The table lists longitudinal speed of sound, density, bulk modulus and Young's modulus for 8 crystals that contain sulfur. All values were calculated with PET-OMAD-S in UPET 0.3.1.

```
crystal     structure  longitudinal speed of sound (km/s)  density (g/cm³)  bulk modulus (GPa)  Young's modulus (GPa)
SrBiAsS6         P312                                3.92             4.14                44.3                  39.23
Mg5HgSe2S4         Cm                                4.55             3.49                52.9                  40.32
Cd5HgSeS5        P3m1                                3.80             5.46                58.0                  42.72
Mg3HgS4         P-4m2                                4.68             3.60                56.5                  45.51
Zn3Hg3Se5S       P3m1                                3.44             6.81                55.5                  50.70
Ba4S3O          Pm-3m                                4.27             4.62                48.6                  67.91
Sc3PbS4         Pm-3m                                5.26             5.04                88.8                  99.47
TiSF2          P4/mmm                                7.69             2.81                97.7                 131.64
```

The highest density in the table belongs to Zn3Hg3Se5S, at 6.81 g/cm³, and the lowest to TiSF2, at 2.81 g/cm³. As a rule, the entries with a higher density are those with a lower longitudinal speed of sound. Compare Sc3PbS4 with SrBiAsS6. Sc3PbS4 has the higher density, 5.04 g/cm³ against 4.14 g/cm³, and still its longitudinal speed of sound of 5.26 km/s is higher than the 3.92 km/s of SrBiAsS6. The 3 crystals that contain selenium have a mean density of 5.25 g/cm³, the others one of 4.04 g/cm³.